**Crystals that contain chromium: calculated formation energy and volume per atom**

The table below lists the formation energy and volume per atom of 12 crystals that contain chromium, all calculated with PBE in VASP 6.6.1.

```
crystal,formation energy (eV/atom),volume per atom (Å³)
Cr2AuPb2 (I4_1/amd),0.436,23.25
CrSb2 (Pnn2),0.047,23.06
TmCrSi (Pnma),-0.392,18.12
K3CrF7 (P4/mbm),-2.728,16.55
CaZn8Cr4 (I4/mmm),0.115,15.99
Nb2CrPt9 (P6_3/mmc),-0.503,15.76
Tb2Cr4Si5 (Ibam),-0.370,14.88
DyMn4Cr2Ge6 (Cmm2),-0.259,14.60
V7CrAs2P4 (Cmcm),-0.665,13.66
Sm2Cr7C3 (Cmmm),0.122,12.66
Cr21Ga2C6 (Fm-3m),-0.041,10.34
TaCr5N6 (P-6m2),-0.540,8.63
```

The formation energy and the volume per atom do not appear to be connected in any evident way here. No crystal in the table exceeds Cr2AuPb2 in volume per atom, which reaches 23.25 Å³ there, and none falls below TaCr5N6, at 8.63 Å³.

As a rule, PBE gives volumes a little larger than measurement, so the densities it gives are a little too low.